We calculated mean nearest-neighbour distance and density for 10 crystals of space group Amm2 with PET-OMat-S in UPET 0.3.1, and the results are collected in the table below. The mean atomic mass column is worked out from the formula and is not an output of the calculations.

```
crystal      mean atomic mass (u)  mean nearest-neighbour distance (Å)  density (g/cm³)
Mg14ZnSn                    32.77                                 3.12             2.44
TaVFe2O8                    39.30                                 1.83             5.04
Al2In2AsP3                  56.43                                 2.46             3.89
Mn3Ni3Ge2                   60.77                                 2.50             8.54
La2PdSi6                    61.42                                 2.54             4.97
TiAl3NiPt                   63.76                                 2.64             7.39
Ga2In2AsP3                  67.12                                 2.46             4.59
ZrNbZn2                     78.72                                 2.66             7.38
Fe2Co2NiPt                  80.55                                 2.53            11.11
Fe2Ni2Pd3Pt                 92.93                                 2.61            11.37
```

In most cases a higher density goes along with a higher mean atomic mass. Mn3Ni3Ge2 goes against this: its density is higher than that of Ga2In2AsP3 (8.54 g/cm³ against 4.59 g/cm³), yet its mean atomic mass is lower (60.77 u against 67.12 u). For Ga2In2AsP3, the larger volume per atom (24.30 Å³, versus 11.82 Å³ for Mn3Ni3Ge2) is what makes it less dense, even though its atoms are heavier on average. If we split the table, the 4 crystals that contain nickel come to 9.60 g/cm³ on average for density, and the remaining ones to 4.72 g/cm³. Fe2Ni2Pd3Pt comes out on top for density with 11.37 g/cm³, while Mg14ZnSn sits at the bottom with 2.44 g/cm³.